Selected single layers and their calculated maximum atomic spin moment and ionisation energy

Calculations with r2SCAN+D3(BJ) in VASP provided the maximum atomic spin moment and ionisation energy of the 6 single layers collected in the following table.

| crystal | max. spin moment of an atom (μB) | ionisation energy (eV) |
|---|---|---|
| Ga2NiS4 | 1.39 | 4.8 |
| MnBi2Te4 | 4.38 | 5.0 |
| CrSiTe3 | 3.32 | 5.2 |
| TiCl3 | 0.88 | 5.7 |
| CuCl2 | 0.55 | 7.1 |
| VF4 | 1.01 | 8.3 |

As a rule, though with some deviations, the crystals whose ionisation energy is higher are those whose maximum atomic spin moment is smaller. One deviation concerns MnBi2Te4 and Ga2NiS4. The ionisation energy is higher for MnBi2Te4, at 5.0 eV against 4.8 eV, but the maximum atomic spin moment of MnBi2Te4, 4.38 μB, is larger than that of Ga2NiS4, 1.39 μB. The ionisation energy ranges from 4.8 eV for Ga2NiS4 to 8.3 eV for VF4.